**Films that contain beryllium: band gap, electron affinity and ionisation energy**

The table lists band gap, electron affinity and ionisation energy for 7 films that contain beryllium, calculated with PBEsol in GPAW. Structural relaxation was performed separately, with r2SCAN.

| crystal | crystal structure | film | band gap (eV) | electron affinity (eV) | ionisation energy (eV) |
|---|---|---|---|---|---|
| BeF2(0001) | P3_121 | 8.7 Å | 6.9 | 2.05 | 8.95 |
| Zn2BeS3(11-20) | P3m1 | 7.3 Å | 3.0 | 3.27 | 6.27 |
| ZnBeCdSe3(11-20) | P3m1 | 4.0 Å | 2.7 | 3.32 | 6.01 |
| Zn2BeSe2S(11-20) | P3m1 | 9.5 Å | 2.4 | 3.42 | 5.78 |
| BeCd4Te3Se2(010) | Cm | 6.5 Å | 1.7 | 3.83 | 5.52 |
| Zn2BeTeS2(010) | Imm2 | 5.9 Å | 1.1 | 3.83 | 4.94 |
| BeSiAs2(110) | I-42d | 11.3 Å | 0.5 | 4.63 | 5.12 |

Electron affinity and band gap tend to move in opposite directions in this table.